Using optB88-vdW as implemented in SIESTA 5.4.2, we computed the net spin moment per atom, density of states near the Fermi level and degree of spin polarisation near the Fermi level of 6 crystals that contain niobium. The table below summarizes these values. The calculations start from structures that had already been relaxed with PBEsol. The mean atomic mass in the table is not a calculated result, but follows directly from the chemical formula.

```json
[
  {"crystal": "NbCo", "structure": "WC type", "mean atomic mass (u)": 76, "net moment per atom (μB)": 0.25, "DOS within 0.2 eV of the Fermi level (states/eV per atom)": 1.332, "degree of spin polarisation (%)": 6.12},
  {"crystal": "ZrNbCrN3", "structure": "Imm2", "mean atomic mass (u)": 46, "net moment per atom (μB)": 0.35, "DOS within 0.2 eV of the Fermi level (states/eV per atom)": 0.463, "degree of spin polarisation (%)": 10.79},
  {"crystal": "TiNbCrN3", "structure": "P3m1", "mean atomic mass (u)": 39, "net moment per atom (μB)": 0.38, "DOS within 0.2 eV of the Fermi level (states/eV per atom)": 0.390, "degree of spin polarisation (%)": 11.31},
  {"crystal": "TaNbCrN3", "structure": "Imm2", "mean atomic mass (u)": 61, "net moment per atom (μB)": 0.43, "DOS within 0.2 eV of the Fermi level (states/eV per atom)": 0.518, "degree of spin polarisation (%)": 37.69},
  {"crystal": "NbCrMoN3", "structure": "Imm2", "mean atomic mass (u)": 47, "net moment per atom (μB)": 0.45, "DOS within 0.2 eV of the Fermi level (states/eV per atom)": 0.435, "degree of spin polarisation (%)": 23.14},
  {"crystal": "NbCrWN3", "structure": "Imm2", "mean atomic mass (u)": 62, "net moment per atom (μB)": 0.46, "DOS within 0.2 eV of the Fermi level (states/eV per atom)": 0.403, "degree of spin polarisation (%)": 26.37}
]
```

The degree of spin polarisation near the Fermi level and the net spin moment per atom largely move together, so a higher degree of spin polarisation near the Fermi level mostly comes with a larger net spin moment per atom. An exception is TaNbCrN3: its degree of spin polarisation near the Fermi level is higher than that of NbCrMoN3 (37.69 % against 23.14 %), yet its net spin moment per atom is smaller (0.43 μB against 0.45 μB). Among these crystals, NbCrWN3 has the largest net spin moment per atom at 0.46 μB, while NbCo has the smallest at 0.25 μB.